## Films with (001) faces: surface energy, density of states near the Fermi level and mean nearest-neighbour distance

For 6 films with (001) faces, the surface energy, density of states near the Fermi level and mean nearest-neighbour distance were calculated with r2SCAN. The calculations were run in GPAW 26.7.0, and the results are collected in the table below.

```
crystal	crystal structure	film	surface energy (J/m²)	DOS within 0.2 eV of the Fermi level (states/eV per atom)	mean nearest-neighbour distance (Å)
Ti(001)	fcc	8.2 Å	1.741	1.4	2.756
Cu(001)	fcc	7.3 Å	1.713	0.3	2.506
TiCu2(001)	Cmcm	6.5 Å	1.780	0.8	2.560
Mo(001)	bcc	6.3 Å	3.425	1.3	2.595
YC2(001)	I4/mmm	15.4 Å	1.163	0.3	1.663
GeC(001)	rock salt	15.2 Å	0.842	0.4	2.154
```

The surface energy ranges from 0.842 J/m² for GeC(001) to 3.425 J/m² for Mo(001). Crystals with a higher surface energy tend to have a larger mean nearest-neighbour distance as well. TiCu2(001) and Ti(001) run against this tendency. TiCu2(001) has the higher surface energy (1.780 J/m² against 1.741 J/m²), yet its mean nearest-neighbour distance is smaller (2.560 Å against 2.756 Å).